**Computed volume per atom, formation energy and maximum zone-centre phonon frequency without LO shift for crystals that contain lanthanum**

Using SevenNet with SevenNet-0, I obtained the volume per atom, formation energy and maximum zone-centre phonon frequency without LO shift of 15 crystals that contain lanthanum, listed in the table below. Unlike the other columns, the mean atomic mass was not calculated but obtained from the formula.

| crystal | structure | mean atomic mass (u) | volume per atom (Å³) | formation energy (eV/atom) | max. phonon at Γ, no LO shift (cm⁻¹) |
|---|---|---|---|---|---|
| KLaC2O6 | Pmn2_1 | 29.80 | 14.334 | -2.22 | 1524 |
| LaTaO4 | Pmn2_1 | 63.98 | 24.859 | -3.12 | 907 |
| LaScTiSnO6 | F-43m | 44.64 | 12.921 | -2.85 | 817 |
| LaScAl2O6 | P4/mmm | 33.38 | 10.416 | -3.11 | 797 |
| LaLuSc2O6 | I-42m | 49.98 | 12.815 | -3.45 | 747 |
| LiLaTi2O6 | Amm2 | 33.76 | 12.027 | -3.07 | 739 |
| LaSc2BiO6 | P4/mmm | 53.38 | 13.508 | -2.72 | 725 |
| LaSc2TiO6 | P-3m1 | 37.27 | 13.537 | -3.21 | 662 |
| Li3LaSbP | P3m1 | 52.08 | 20.648 | -0.92 | 361 |
| La6MgInC2 | P4/mmm | 99.66 | 29.115 | -0.27 | 347 |
| LaCdNiSi | Cmmm | 84.52 | 20.844 | -0.51 | 338 |
| Cs2LiLaCl6 | Fm-3m | 62.44 | 31.924 | -2.23 | 253 |
| La2TeS2 | P-3m1 | 93.91 | 30.491 | -2.06 | 208 |
| La2FeMoSn2 | P-4m2 | 111.17 | 25.489 | -0.32 | 182 |
| K3LaBr6 | Fm-3m | 73.56 | 44.336 | -1.91 | 166 |

There is a general tendency for the maximum zone-centre phonon frequency without LO shift to be lower when the mean atomic mass is higher. The tendency does not hold for LaTaO4 and LaSc2TiO6. The mean atomic mass of LaTaO4 is higher (63.98 u, against 37.27 u for LaSc2TiO6). Its maximum zone-centre phonon frequency without LO shift is higher (907 cm⁻¹, against 662 cm⁻¹). The comparison of La6MgInC2 with K3LaBr6 gives another exception. The mean atomic mass of La6MgInC2, 99.66 u, is higher than the 73.56 u of K3LaBr6, whereas the maximum zone-centre phonon frequency without LO shift of La6MgInC2, 347 cm⁻¹, is higher than the 166 cm⁻¹ of K3LaBr6. Averaged over the 8 crystals that contain oxygen, the maximum zone-centre phonon frequency without LO shift is 865 cm⁻¹. For the remaining crystals, the mean is 265 cm⁻¹.